## Crystals of space group P4/nmm: calculated elastic constant C11, elastic constant C44 and longitudinal speed of sound

Calculated values of the elastic constant C11, elastic constant C44 and longitudinal speed of sound are reported here for 6 crystals of space group P4/nmm. All calculations were carried out in MACE 0.3.16 at the MACE-MPA-0+D3(BJ) level.

| crystal | C11 (GPa) | C44 (GPa) | longitudinal speed of sound (km/s) |
|---|---|---|---|
| ZrSiSe | 280.27 | 100.38 | 6.53 |
| Na2ScH4ClO4 | 31.28 | 17.82 | 4.45 |
| YBiS2O | 153.33 | 17.69 | 4.49 |
| Na2InH4ClO4 | 35.99 | 17.47 | 4.00 |
| ZrSiS | 299.81 | 110.50 | 7.78 |
| ZrSiTe | 236.58 | 81.11 | 5.57 |

The lowest elastic constant C11 was calculated for Na2ScH4ClO4 and the highest for ZrSiS, with values of 31.28 GPa and 299.81 GPa respectively. Where the elastic constant C11 is higher, the longitudinal speed of sound is mostly higher too. An exception is found in Na2InH4ClO4 and Na2ScH4ClO4: the elastic constant C11 of Na2InH4ClO4 is higher (35.99 GPa against 31.28 GPa), yet its longitudinal speed of sound is lower (4.00 km/s against 4.45 km/s).